### Table of distance to the site's neighbours and density of states near the Fermi level for point defects in crystals that contain germanium

In this experiment the distance to the site's neighbours and density of states near the Fermi level of 18 point defects in crystals that contain germanium were computed with LDA, and the unnamed code was used for all runs. The table collects the results.

```
crystal      crystal structure                                          defect  mean distance to neighbours (Å)  DOS within 0.4 eV of the Fermi level (states/eV per atom)
Sc4Co7Ge6                Im-3m                                        16.7% Si                            2.328                                                        0.6
Ni2Ge                 P6_3/mmc                      Pd-doped, cell of 36 atoms                            2.566                                                        0.5
BaGe                      Cmcm                      Cs-doped, cell of 32 atoms                            3.809                                                        0.4
CoNiGe2                 Pmc2_1                                          25% Li                            2.553                                                        0.4
CoNiPd2Ge4                  Pm                                        12.5% Ga                            2.564                                                        0.3
SiGe2Sn                   P3m1  25% As, +2% biaxial strain in the (0001) plane                            2.592                                                        0.3
GeSn               zinc blende                                          25% In                            2.598                                                        0.3
Ni4Si3Ge                    Pm                      As-doped, cell of 32 atoms                            2.445                                                        0.3
Pt2SiGe                 Pmc2_1                      Ga-doped, cell of 32 atoms                            2.635                                                        0.2
WSiGe                     Cmmm                                        8.33% Sn                            2.713                                                        0.2
SiGe2C                     R3m                       P-doped, cell of 28 atoms                            1.832                                                        0.2
Si3Ge3Sn2C2                R3m                      Ga-doped, cell of 30 atoms                            2.105                                                        0.2
Si3Ge4Sn                  P3m1                      Bi-doped, cell of 32 atoms                            2.749                                                        0.2
GeSn3                     P2/m                                        4.17% Ga                            2.566                                                        0.2
Si4GeSn3                 P-43m                      Bi-doped, cell of 32 atoms                            2.713                                                        0.1
Si4Ge2C                     Cm                                          25% Ga                            2.386                                                        0.1
Si2Ge3C                   Imm2                                        6.67% Bi                            2.527                                                        0.1
Si4Ge3C                  P-43m                      As-doped, cell of 64 atoms                            2.386                                                        0.1
```

The density of states near the Fermi level and the distance to the site's neighbours show no clear relation in this table. The 5 crystals that contain carbon have a mean distance to the site's neighbours of 2.247 Å, the others one of 2.679 Å. The largest distance to the site's neighbours in this set belongs to Cs-doped BaGe (3.809 Å) and the smallest to P-doped SiGe2C (1.832 Å).